### Crystals of three elements: mean nearest-neighbour distance, elastic constant C11 and Young's modulus

The table below lists the mean nearest-neighbour distance, elastic constant C11 and Young's modulus of 12 crystals of three elements, calculated with PET-OMat-S+D3(BJ) in UPET 0.3.1. Unlike the other columns, the mean atomic mass is derived from the formula alone and not from the calculations.

| crystal | structure | mean atomic mass (u) | mean nearest-neighbour distance (Å) | C11 (GPa) | Young's modulus (GPa) |
|---|---|---|---|---|---|
| Si5CN8 | I-4 | 19 | 1.644 | 425 | 436 |
| TaGaC2 | P6_3mc | 69 | 2.026 | 263 | 141 |
| LiAl5S8 | F-43m | 28 | 2.300 | 115 | 112 |
| Ga3InP4 | P-4m2 | 56 | 2.388 | 141 | 107 |
| Sr3AsCl3 | Pm-3m | 63 | 3.025 | 89 | 56 |
| GaAuTe2 | I-42d | 130 | 2.673 | 70 | 52 |
| NaLi5Bi2 | P3m1 | 59 | 2.773 | 65 | 49 |
| GaInS2 | P6_3mc | 62 | 2.445 | 81 | 42 |
| In2SeS | P3m1 | 85 | 2.600 | 71 | 40 |
| Zn2PBr | R3m | 60 | 2.363 | 95 | 37 |
| Zn2PBr | P3m1 | 60 | 2.367 | 93 | 32 |
| Mg4Te3Se | P3m1 | 70 | 2.691 | 55 | 30 |

The highest elastic constant C11 in the table belongs to Si5CN8 (425 GPa), whereas the lowest elastic constant C11 is found for Mg4Te3Se (55 GPa). In general, the elastic constant C11 is lower where the mean nearest-neighbour distance is larger. A counterexample is provided by Sr3AsCl3 and GaAuTe2. The former has the larger mean nearest-neighbour distance, 3.025 Å as opposed to 2.673 Å, but the higher elastic constant C11, 89 GPa as opposed to 70 GPa.